### The calculated density of states near the Fermi level, mean nearest-neighbour distance and work function of a set of films with (110) faces

Using PBEsol in VASP, we calculated the density of states near the Fermi level, mean nearest-neighbour distance and work function of 8 films with (110) faces, and the results are collected in the table below.

| crystal | crystal structure | film | DOS within 0.2 eV of the Fermi level (states/eV per atom) | mean nearest-neighbour distance (Å) | work function (eV) |
|---|---|---|---|---|---|
| BeAlB(110) | – | 9 Å, Al at the surface | 0.110 | 2.1040 | 4.63 |
| HfC(110) | rock salt | 13.0 Å | 0.315 | 2.2387 | 3.66 |
| Al4Cu3Pt2(110) | – | 12 Å, Pt at the surface | 0.319 | 2.4388 | 4.88 |
| Al2Pt(110) | – | 8 Å, Al at the surface | 0.436 | 2.4991 | 4.53 |
| AlGaNi2(110) | Heusler | 6.1 Å | 0.531 | 2.4365 | 4.81 |
| InSn2(110) | – | 12 Å, In at the surface | 0.640 | 2.9881 | 3.95 |
| Al4Ni3Pt(110) | P4/mmm | 4.1 Å | 0.668 | 2.4522 | 4.87 |
| Nb3Mo4(110) | C2/m | 8.7 Å | 0.801 | 2.6089 | 4.33 |

Where the mean nearest-neighbour distance is larger, the density of states near the Fermi level is usually higher as well. The trend is not without exceptions. The mean nearest-neighbour distance of Al4Cu3Pt2(110) is larger than that of AlGaNi2(110), 2.4388 Å compared with 2.4365 Å, but the density of states near the Fermi level of Al4Cu3Pt2(110) is lower: 0.319 states/eV per atom against 0.531 states/eV per atom.